**Computed maximum atomic spin moments of crystals that contain aluminium**

This table gives the maximum atomic spin moments of 8 crystals that contain aluminium. The values come from PBE calculations run in SIESTA. These calculations start from structures relaxed with PBEsol. The column with the mean atomic mass comes from the formula alone.

| crystal | structure | mean atomic mass (u) | max. spin moment of an atom (μB) |
|---|---|---|---|
| CrAl3O6 | R3 | 22.9 | 2.7 |
| V3Al3As8 | R3 | 59.5 | 2.6 |
| Y2AlGaCo8 | Cmmm | 62.2 | 1.2 |
| Al3CoPt4 | P3m1 | 115.0 | 1.2 |
| MgAl3GaCuO8 | R3m | 26.2 | 0.6 |
| Ti2Al5Co2Rh5 | P4mm | 61.6 | 0.4 |
| AlNi3 | Cu3Au type | 50.8 | 0.3 |
| AlMo4S8 | F-43m | 51.3 | 0.1 |

The maximum atomic spin moment varies without a clear pattern when the crystals are compared by mean atomic mass.